**Crystals that contain nickel: band gap and maximum atomic spin moment**

For this exercise I calculated the band gap and maximum atomic spin moment of 9 crystals that contain nickel with HSE03, running VASP 6.6.1, and collected the results in the table below. I took crystal structures that had already been relaxed with PBEsol.

| crystal | structure | band gap (eV) | max. spin moment of an atom (μB) |
|---|---|---|---|
| FeNi | P4/mmm | 0.0 | 3.04 |
| InNi2SbO6 | R3 | 2.3 | 1.68 |
| NiSb2O6 | P-31m | 2.8 | 1.77 |
| K2NiO2 | I4/mmm | 3.3 | 1.40 |
| TiNi4GeO8 | F-43m | 3.5 | 1.69 |
| NiAs2O6 | P-31m | 3.8 | 1.77 |
| KNiF3 | cubic perovskite | 4.9 | 1.82 |
| NiP2O6 | P-31m | 5.2 | 1.77 |
| NiF2 | rutile | 5.6 | 1.78 |

Of all entries, FeNi has the largest maximum atomic spin moment, at 3.04 μB, and K2NiO2 the smallest, at 1.40 μB. In this table, band gap and maximum atomic spin moment are not related in any clear way. Among the 6 crystals that contain oxygen, the maximum atomic spin moment averages 1.68 μB. The remaining crystals average 2.21 μB.